Below are the density and mean nearest-neighbour distance of 13 crystals of space group Pm-3. These were computed, not measured. We used PET-OMat-S as run in UPET 0.3.1. The mean atomic mass was not a result of the calculations. It followed from the formula.

| crystal | density (g/cm³) | mean atomic mass (u) | mean nearest-neighbour distance (Å) |
|---|---|---|---|
| Ta6SnPb | 15.354 | 176.45 | 2.735 |
| Nb6InTl | 9.497 | 109.58 | 2.734 |
| Nb6InSn | 8.656 | 98.87 | 2.732 |
| Nb6SnPb | 9.546 | 110.42 | 2.723 |
| Ta6AlAg | 14.217 | 152.57 | 2.675 |
| Ta6AlGa | 13.960 | 147.80 | 2.669 |
| Nb6ZnNi | 8.311 | 85.19 | 2.626 |
| CoNiMo6 | 9.928 | 86.67 | 2.504 |
| CoPtMo6 | 11.395 | 103.71 | 2.494 |
| V6FeNi | 6.915 | 52.52 | 2.381 |
| V6SiSn | 6.623 | 56.56 | 2.368 |
| Mn6FeNi | 8.499 | 55.52 | 2.277 |
| Cr6CdGe | 7.980 | 62.13 | 2.220 |

We saw a tendency in the table. Where the mean nearest-neighbour distance was larger, the mean atomic mass was mostly higher too. An exception appeared with Nb6InTl. Its mean nearest-neighbour distance of 2.734 Å exceeded the 2.675 Å of Ta6AlAg. Its mean atomic mass of 109.58 u was nonetheless lower than that of Ta6AlAg, which was 152.57 u.